# Minimum direct gaps in a set of crystals of three elements

Here we look at 12 crystals of three elements. Their minimum direct gaps were calculated with LDA+SOC in GPAW and are given in the table. All structures used here had first been relaxed with PBE. The mean atomic mass simply follows from each formula and does not come from the calculations.

\begin{tabular}{lrr}
\hline
crystal & minimum direct gap (eV) & mean atomic mass (u) \\
\hline
TiPtGe (half-Heusler) & 1.5 & 105.2 \\
MgCdTe2 (P3m1) & 0.7 & 98.0 \\
La2Se2S (P-6m2) & 1.4 & 93.6 \\
Cd4SeS3 (P-43m) & 0.5 & 78.1 \\
Ga3As2P (P3m1) & 0.3 & 65.0 \\
Al4Sb3P (P-43m) & 0.6 & 63.0 \\
MgCdS2 (P3m1) & 1.6 & 50.2 \\
BaTiO3 (R3m) & 2.9 & 46.6 \\
Al2GaP3 (Cmc2\_1) & 1.6 & 36.1 \\
Al2GaP3 (Cm) & 1.6 & 36.1 \\
Si2GeC3 (P6\_3mc) & 3.2 & 27.5 \\
ScAlN2 (P3m1) & 3.1 & 25.0 \\
\hline
\end{tabular}

The mean atomic mass and the minimum direct gap mostly move in opposite directions here. Not every pair fits. TiPtGe has a mean atomic mass of 105.2 u and Ga3As2P one of 65.0 u, so the mean atomic mass of TiPtGe is higher, but the minimum direct gap of TiPtGe is larger: 1.5 eV, compared with 0.3 eV for Ga3As2P. Si2GeC3 has the largest minimum direct gap here, 3.2 eV, while Ga3As2P has the smallest minimum direct gap, 0.3 eV.